Films with (100) faces: work function and density of states near the Fermi level

What follows is a table of 8 films with (100) faces. The work function and density of states near the Fermi level given for each were calculated in Quantum ESPRESSO 7.5 with PBE. The crystal structures had been relaxed beforehand with another method, PBEsol.

| crystal | crystal structure | film | work function (eV) | DOS within 0.2 eV of the Fermi level (states/eV per atom) |
|---|---|---|---|---|
| NaMnP(100) | P4/nmm | 7.4 Å | 3.31 | 0.635 |
| TiMo5(100) | P2/m | 10.9 Å | 3.86 | 0.885 |
| TaW(100) | – | 8 Å, Ta at the surface | 4.00 | 0.985 |
| MgSb2(100) | P2_1/m | 9.1 Å | 4.30 | 0.431 |
| NiAs2(100) | Pnnm | 9.5 Å | 4.71 | 0.329 |
| PdPtW(100) | Imm2 | 5.5 Å | 4.89 | 0.529 |
| CrP(100) | – | 8 Å, P at the surface | 4.89 | 0.975 |
| RhRu5(100) | C2/m | 19.6 Å | 5.14 | 1.166 |

The work function and the density of states near the Fermi level do not appear to be related in any clear way for these crystals. Of all the crystals in the table, RhRu5(100) has the highest density of states near the Fermi level, 1.166 states/eV per atom, and NiAs2(100) the lowest, 0.329 states/eV per atom.